### Table of formation energy, density, mean nearest-neighbour distance and lattice parameter b for crystals of space group I4/m

The following table gathers 7 crystals of space group I4/m, together with their formation energy, density, mean nearest-neighbour distance and lattice parameter b as calculated at the PBEsol level in the unnamed plane-wave code.

| crystal | formation energy (eV/atom) | density (g/cm³) | mean nearest-neighbour distance (Å) | b (Å) |
|---|---|---|---|---|
| CoAg4 | 0.28 | 10.50 | 2.76 | 4.8528 |
| CoAu4 | 0.16 | 17.72 | 2.78 | 4.8957 |
| Ag4Ru | 0.43 | 11.03 | 2.81 | 4.8899 |
| TaAg4 | 0.32 | 12.21 | 2.82 | 4.1585 |
| CoCu4 | 0.13 | 9.33 | 2.49 | 4.3329 |
| VPt4 | -0.38 | 19.00 | 2.70 | 3.8446 |
| NiAg4 | 0.14 | 10.60 | 2.76 | 3.9426 |

Crystals with a larger mean nearest-neighbour distance tend to have a higher formation energy as well. You can see an exception in CoAu4 and CoAg4: CoAu4 has the larger mean nearest-neighbour distance of the two, 2.78 Å compared with 2.76 Å, and still its formation energy (0.16 eV/atom) is lower than that of CoAg4 (0.28 eV/atom).